For 11 phosphorus vacancies I calculated the defect formation energy, maximum shift of a host atom and outward shift of the neighbours with PBE, using Quantum ESPRESSO 7.5. The results are in the table.

```
crystal    crystal structure                                               defect  defect formation energy (eV)  max. shift of a host atom (Å)  mean outward shift of neighbours (Å)
In4SbAs2P                R3m                          P vacancy, cell of 31 atoms                           1.6                          1.244                                −0.293
AlInP2                   R3m  P vacancy (next to 3 Al and 1 In), cell of 27 atoms                           3.7                          0.887                                −0.086
Ga3As2P                 P3m1                          P vacancy, cell of 23 atoms                           2.9                          0.559                                −0.128
Al2SbP                 P-4m2                          P vacancy, cell of 31 atoms                           3.7                          0.505                                −0.254
GaInP2                 P-4m2                          P vacancy, cell of 31 atoms                           2.7                          0.476                                −0.155
GaInAsP                  R3m                          P vacancy, cell of 27 atoms                           2.4                          0.414                                −0.200
Ga2PN                   P3m1            P vacancy (site 1 of 3), cell of 35 atoms                           1.6                          0.314                                −0.281
ScRuP                  P-62m  P vacancy (next to 3 Ru and 6 Sc), cell of 26 atoms                           4.5                          0.192                                 0.001
AlP              zinc blende                          P vacancy, cell of 53 atoms                           4.1                          0.152                                −0.152
B4PN3                  P-43m                          P vacancy, cell of 63 atoms                           3.4                          0.072                                −0.064
Nb4AsP3                   Cm            P vacancy (site 2 of 3), cell of 23 atoms                           4.3                          0.047                                 0.019
```

Of all the crystals in the table, the P vacancy in Nb4AsP3 came out with the largest outward shift of the neighbours, 0.019 Å, while the P vacancy in In4SbAs2P came out with the smallest outward shift of the neighbours, −0.293 Å. There was a general tendency for a larger outward shift of the neighbours to go with a higher defect formation energy.

The P vacancy in B4PN3 and the P vacancy in AlP did not fit this. The outward shift of the neighbours of the P vacancy in B4PN3 was larger (−0.064 Å against −0.152 Å), but its defect formation energy was lower, 3.4 eV against 4.1 eV. The comparison of the P vacancy in Ga3As2P with the P vacancy in Al2SbP was one more case that did not follow the trend. The outward shift of the neighbours was larger for the P vacancy in Ga3As2P, at −0.128 Å compared with −0.254 Å for the P vacancy in Al2SbP, yet the defect formation energy of the P vacancy in Ga3As2P was lower, at 2.9 eV compared with 3.7 eV. With almost equal outward shift of the neighbours, −0.155 Å for the P vacancy in GaInP2 and −0.152 Å for the P vacancy in AlP, the two still differed clearly in defect formation energy, 2.7 eV against 4.1 eV. All defects were treated as neutral, with energies referenced to exchanging atoms with the pure elements.